Below are PBEsol results for 6 crystals that contain aluminium. The calculations were run in CP2K and give the minimum direct gap, effective hole mass and effective electron mass of each crystal.

| crystal | minimum direct gap (eV) | hole mass (mₑ) | electron mass (mₑ) |
|---|---|---|---|
| Al2Ga3InP6 (Cm) | 1.216 | 0.2 | 0.123 |
| AlInS3 (P6_3/mmc) | 1.013 | 0.8 | 0.132 |
| AlIn4P5 (Imm2) | 0.860 | 0.2 | 0.074 |
| YScAl2O6 (P-3m1) | 4.190 | 1.1 | 0.425 |
| GaAlP2 (R3m) | 1.702 | 0.3 | 0.314 |
| Al4InP5 (R3m) | 1.932 | 0.4 | 0.329 |

The effective electron mass generally increases with the minimum direct gap. This holds for most, though not necessarily all, of the crystals. Al2Ga3InP6 and AlInS3 run against this trend. Al2Ga3InP6 has the larger minimum direct gap (1.216 eV against 1.013 eV). Yet its effective electron mass is smaller, at 0.123 mₑ against 0.132 mₑ. The minimum direct gap of YScAl2O6 is the largest in this set, at 4.190 eV. At the other end, AlIn4P5 has a minimum direct gap of 0.860 eV.